The distance to the site's neighbours and change in volume per atom of point defects in crystals that contain sulfur

Using the unnamed code and PBE+D3(BJ), I worked out the distance to the site's neighbours and change in volume per atom of 14 point defects in crystals that contain sulfur. The results are gathered in the table.

```
crystal,crystal structure,defect,mean distance to neighbours (Å),change in volume (%)
Hf2Se3S,P3m1,"I-doped, cell of 24 atoms",2.94,2.9
Hf2TeSe2S,P3m1,"I-doped, cell of 24 atoms",2.92,0.2
ZrSn2SeS5,P3m1,20% As,2.82,0.8
Ga3InSe3S,P3m1,"I-doped, cell of 32 atoms",2.78,1.5
Hf3Se5S,P3m1,"Br-doped, cell of 36 atoms",2.78,-0.2
Mo4Te3S5,P3m1,"Ta-doped, cell of 48 atoms",2.74,0.0
Ti3SeS5,P3m1,"Br-doped, cell of 36 atoms",2.63,1.9
Ga3InS4,P3m1,25% Cl,2.62,0.0
W4SeS7,P3m1,14.3% Cl,2.58,1.0
VWS4,P-6m2,25% Br,2.51,5.3
WMoSe2S2,P3m1,"Nb-doped, cell of 48 atoms",2.50,0.1
MoSeS,P6_3mc,"Nb-doped, cell of 24 atoms",2.50,0.5
TaMoS4,P-6m2,"Nb-doped, cell of 24 atoms",2.45,1.2
ZrSeS,C2/m,8.33% N,2.05,-1.3
```

VWS4 with 25% Br has the largest change in volume per atom here (5.3 %), while ZrSeS with 8.33% N sits at the other end with -1.3 %. I looked for a link between the change in volume per atom and the distance to the site's neighbours in these crystals and did not find a clear one.